The following table holds calculated values. It gives the volume per atom and density for 7 crystals that contain gallium. The calculations used PBE in VASP. Unlike the other columns, the mean atomic mass does not come from the calculations. It is read off the formula.

```
crystal          mean atomic mass (u)  volume per atom (Å³)  density (g/cm³)
Al5Ga (P4/mmm)                     34                  23.7            2.392
AlGa2N3 (I-4m2)                    35                  11.4            5.074
GaC (rock salt)                    41                  10.6            6.378
GaC (wurtzite)                     41                  12.9            5.244
GaP2 (Pnnm)                        44                  18.5            3.948
GaB3As4 (Pmm2)                     50                  16.1            5.187
GaInN2 (P3m1)                      53                  13.9            6.344
```

Among these crystals, the density is highest for GaC (rock salt) (6.378 g/cm³). It is lowest for Al5Ga (2.392 g/cm³). The table shows a tendency. The density mostly falls as the volume per atom grows. GaInN2 and AlGa2N3 go against this tendency. The volume per atom of GaInN2 is larger, at 13.9 Å³ against 11.4 Å³. Yet its density is higher, at 6.344 g/cm³ against 5.074 g/cm³. The higher density of GaInN2 comes from its heavier atoms. Their mean mass is 53 u, against 35 u for AlGa2N3. This holds although GaInN2 has the larger volume per atom. Density is the ratio of mean atomic mass to volume per atom. PBE usually gives volumes slightly larger than measured. Its densities are therefore slightly too low.